**Computed minimum direct gaps for a set of crystals of three elements**

For 20 crystals of three elements, the minimum direct gaps were calculated with PBE. The program used was GPAW. The table below shows the results. The mean atomic mass in the table is not a result of the calculations. It follows directly from the chemical formula.

| crystal | structure | mean atomic mass (u) | minimum direct gap (eV) |
|---|---|---|---|
| NaScF4 | R-3m | 24.0 | 6.141 |
| Ti3GeO8 | P-4m2 | 28.7 | 2.176 |
| MgZrF6 | Fm-3m | 28.7 | 6.587 |
| SnCO4 | Cc | 32.5 | 1.881 |
| HfSiO4 | R-3m | 45.1 | 3.971 |
| LaNbO4 | I4_1/a | 49.3 | 4.209 |
| Na3AuCl4 | I4/mmm | 51.0 | 1.969 |
| Sr2WO5 | Pnma | 54.9 | 2.845 |
| ZnCd2S3 | Imm2 | 64.4 | 1.230 |
| NaBiO2 | P4mm | 66.0 | 1.556 |
| CuAgS | Cmcm | 67.8 | 0.274 |
| PdPBr | P2_12_12_1 | 72.4 | 0.322 |
| ZnCdSe2 | P6_3mc | 83.9 | 0.615 |
| CuBiS2 | Pnma | 84.2 | 0.590 |
| CdHgS2 | Pmn2_1 | 94.3 | 0.288 |
| CdHgS2 | Pmm2 | 94.3 | 0.237 |
| CdSnSe2 | P-4m2 | 97.3 | 0.750 |
| Ba2AgSb | Heusler | 126.1 | 0.589 |
| Pb4Se3S | Pm-3m | 137.2 | 0.258 |
| BiSbTe3 | Pmc2_1 | 142.7 | 0.634 |

Among these crystals, the minimum direct gap ranges from 0.237 eV for CdHgS2 (Pmm2) to 6.587 eV for MgZrF6. The minimum direct gap and the mean atomic mass tend to move in opposite directions: a larger minimum direct gap usually goes with a lower mean atomic mass.

Compare CdSnSe2 and CuAgS. CdSnSe2 has the larger minimum direct gap, 0.750 eV against 0.274 eV. Its mean atomic mass, however, is higher: 97.3 u against 67.8 u. BiSbTe3 and CdHgS2 (Pmn2_1) break the tendency too. The minimum direct gap of BiSbTe3 is larger, at 0.634 eV compared with 0.288 eV for CdHgS2 (Pmn2_1), but its mean atomic mass is higher, at 142.7 u compared with 94.3 u. The mean minimum direct gap is 0.479 eV for the 6 crystals that contain sulfur and 2.446 eV for the crystals that do not.